## Calculated lattice parameter a, effective electron mass and transverse speed of sound of crystals of space group P-42m

We look at 9 crystals of space group P-42m. The table gives their lattice parameter a, effective electron mass and transverse speed of sound. The values were calculated in the unnamed code with PBE.

```
crystal	a (Å)	electron mass (mₑ)	transverse speed of sound (km/s)
ScAlB2N4	4.0632	0.547	4.65
GeSnC6	4.1431	0.528	5.40
ScAlGa2N4	4.6224	0.258	4.05
ScAlIn2N4	4.8717	0.219	3.33
Y2ScAlN4	5.0056	0.339	3.01
Ga2HgS4	5.2824	0.160	2.16
In2HgS4	5.6547	0.157	1.83
Sc2HgS4	5.7602	0.282	1.68
Al4SbAs2P	5.7977	0.170	3.29
```

The transverse speed of sound and the lattice parameter a mostly move in opposite ways. A crystal with a higher transverse speed of sound usually has a smaller lattice parameter a. Al4SbAs2P has a higher transverse speed of sound than Ga2HgS4 (3.29 km/s against 2.16 km/s). Yet its lattice parameter a is larger: 5.7977 Å against 5.2824 Å. Of all the crystals, GeSnC6 has the highest transverse speed of sound. It is 5.40 km/s. At the other end stands Sc2HgS4, with 1.68 km/s.